**A table of minimum direct gap, electron affinity and ionisation energy for films that contain magnesium**

Using r2SCAN as implemented in VASP 6.6.1, we computed the minimum direct gap, electron affinity and ionisation energy of 10 films that contain magnesium, and the table shows them side by side. The atomic positions and cell shapes were taken from LDA relaxations done beforehand.

```
crystal           crystal structure                     film  minimum direct gap (eV)  electron affinity (eV)  ionisation energy (eV)
MgZn2TeS2(010)                    –  12 Å, Te at the surface                      1.7                   3.011                    4.71
MgO(001)                  rock salt                   10.4 Å                      4.3                   1.076                    5.41
MgZnO2(11-20)                   R3m                    8.0 Å                      2.3                   3.232                    5.57
Mg2SeS(11-20)                   R3m                    6.1 Å                      3.5                   2.771                    6.22
MgZn2S3(010)                      –   12 Å, S at the surface                      3.3                   2.936                    6.23
MgZn3CdS5(11-20)                R3m                    5.8 Å                      3.1                   3.170                    6.28
MgSnO3(0001)                    R-3                   18.6 Å                      3.9                   2.566                    6.31
MgZnSe2(11-20)                  R3m                    4.0 Å                      3.3                   3.007                    6.33
Mg2ZnO3(100)                 P2_1/m                    5.1 Å                      1.4                   5.189                    6.61
MgSiO3(001)                    Pnma                    9.5 Å                      4.3                   2.712                    7.00
```

Across the table, electron affinities run from 1.076 eV for MgO(001) to 5.189 eV for Mg2ZnO3(100). A larger minimum direct gap generally goes with a smaller electron affinity here, although individual crystals may not follow it. MgZnO2(11-20) and MgZn2TeS2(010) do not fit the pattern. The minimum direct gap of MgZnO2(11-20), 2.3 eV, is larger than that of MgZn2TeS2(010), 1.7 eV, but its electron affinity is larger: 3.232 eV versus 3.011 eV. The 6 crystals that contain zinc have a mean electron affinity of 3.424 eV, against 2.281 eV for the rest.